Here we look at 16 films with (100) faces. For each one the table gives density of states near the Fermi level, surface energy and work function, calculated with PBE using VASP.

| crystal | crystal structure | film | DOS within 0.2 eV of the Fermi level (states/eV per atom) | surface energy (J/m²) | work function (eV) |
|---|---|---|---|---|---|
| CoNiSi4(100) | C2/m | 12.4 Å | 0.266 | 1.3 | 4.9 |
| MoAs(100) | Pnma | 9.1 Å | 0.806 | 2.0 | 4.7 |
| Al2Cd(100) | I4/mmm | 10.6 Å | 0.389 | 0.6 | 4.0 |
| Fe2CoNi(100) | Imm2 | 3.7 Å | 1.135 | 2.2 | 4.2 |
| PdGe(100) | Pnma | 11.7 Å | 0.432 | 1.3 | 4.6 |
| GeAs(100) | I4mm | 5.6 Å | 0.537 | 0.6 | 4.8 |
| Nb3B2(100) | P4/mbm | 6.2 Å | 0.853 | 3.1 | 3.9 |
| HfTiN(100) | Pmn2_1 | 6.3 Å | 1.002 | 2.4 | 3.2 |
| Ca2MgPdPt(100) | Imm2 | 6.5 Å | 0.457 | 0.9 | 3.5 |
| PdBi2(100) | I4/mmm | 8.4 Å | 0.518 | 0.5 | 4.2 |
| La2BiO2(100) | I4/mmm | 4.1 Å | 0.435 | 0.7 | 3.5 |
| Al4RuMo(100) | Cmmm | 4.5 Å | 0.924 | 1.6 | 4.4 |
| RuMoN2(100) | Pnnm | 7.4 Å | 0.549 | 1.0 | 4.7 |
| MgW(100) | Cmmm | 8.4 Å | 0.845 | 1.8 | 3.6 |
| ZrHfNbN3(100) | P2_1/m | 5.6 Å | 0.557 | 2.4 | 4.4 |
| TiSi(100) | Cmmm | 5.5 Å | 0.943 | 1.6 | 3.9 |

The density of states near the Fermi level and the surface energy tend to move together. A crystal with a higher density of states near the Fermi level usually has a higher surface energy as well. GeAs(100) and CoNiSi4(100) go against this tendency. GeAs(100) has the higher density of states near the Fermi level of the two (0.537 states/eV per atom and 0.266 states/eV per atom), but its surface energy of 0.6 J/m² is lower than that of CoNiSi4(100), which is 1.3 J/m². Of all the crystals here, Fe2CoNi(100) has the highest density of states near the Fermi level, with 1.135 states/eV per atom. The lowest density of states near the Fermi level is found for CoNiSi4(100), with 0.266 states/eV per atom. The 3 crystals that contain palladium have a mean density of states near the Fermi level of 0.469 states/eV per atom. For the rest, the mean is 0.711 states/eV per atom. A useful pair is RuMoN2(100) and ZrHfNbN3(100). Their density of states near the Fermi level is almost equal (0.549 states/eV per atom and 0.557 states/eV per atom), but the surface energy is 1.0 J/m² for RuMoN2(100) and 2.4 J/m² for ZrHfNbN3(100).